### Calculated band gaps across crystals of space group C2/m

Using LDA in FLEUR, we calculated the band gaps of 7 crystals of space group C2/m, and the results are listed below. Structure relaxation was done separately, with PBE+D3(BJ), ahead of the calculations reported here. Mean atomic mass needs no calculation of the crystal. It is fixed by the formula. As is typical for LDA, the calculated band gaps tend to be smaller than measured values.

```
crystal,mean atomic mass (u),band gap (eV)
WMoS4,68,0.73
AsPSe3,69,0.21
Mo2Se3S,77,0.62
SbBr3,90,2.07
InTe,121,0.00
Te,128,0.00
Bi4AsSe4Br,131,0.00
```

Crystals with a larger band gap tend to have a lower mean atomic mass, though there are exceptions. Exceptions exist. Take SbBr3: its band gap, 2.07 eV, is larger than that of AsPSe3, 0.21 eV. Yet its mean atomic mass, 90 u, is higher than that of AsPSe3, 69 u.